**Calculated bulk modulus and volume per atom of crystals that contain zinc**

Using the unnamed code, the bulk modulus and volume per atom were calculated at the r2SCAN level for 16 crystals that contain zinc, and the values are summarised in the following table. The mean atomic mass given in the table is derived from the composition alone and is not a result of the calculations.

| crystal | structure | bulk modulus (GPa) | volume per atom (Å³) | mean atomic mass (u) |
|---|---|---|---|---|
| ZnCo2Si | P4/mmm | 207.2 | 10.81 | 53 |
| ZnTe | R3m | 49.6 | 28.58 | 96 |
| Li2Zn2AsP | P-4m2 | 65.3 | 16.30 | 42 |
| ZnCu2GeSe4 | I-42m | 68.0 | 21.77 | 73 |
| ZnCdHgSe3 | P3m1 | 54.0 | 26.95 | 103 |
| Li2ZnAl | F-43m | 49.2 | 14.72 | 27 |
| Mg2ZnCdO4 | Amm2 | 114.9 | 13.43 | 36 |
| ZnAlGaSe4 | I-4 | 44.4 | 24.21 | 68 |
| ZnCdTe2 | Cm | 44.6 | 31.74 | 108 |
| ZnAg2SnS4 | Pmn2_1 | 60.4 | 22.97 | 66 |
| Zn2Ge | antifluorite | 74.1 | 17.66 | 68 |
| ZnO | rock salt | 193.1 | 9.71 | 41 |
| MgZnO2 | P4/mmm | 179.4 | 9.52 | 30 |
| HgZnTe2 | P-4m2 | 44.8 | 31.84 | 130 |
| ZnGa2CdCu2S6 | P1 | 77.4 | 19.79 | 53 |
| HfZn3 | Fm-3m | 111.2 | 15.71 | 94 |

The bulk modulus broadly decreases as the volume per atom increases across the table. This tendency is not without exceptions. ZnCu2GeSe4 has a larger volume per atom than Li2ZnAl (21.77 Å³ against 14.72 Å³), yet its bulk modulus is higher (68.0 GPa against 49.2 GPa). The 3 crystals that contain oxygen have a mean bulk modulus of 162.5 GPa, compared with 73.1 GPa for the remainder. Of the crystals considered, ZnCo2Si has the highest bulk modulus, at 207.2 GPa, whereas ZnAlGaSe4, at 44.4 GPa, has the lowest.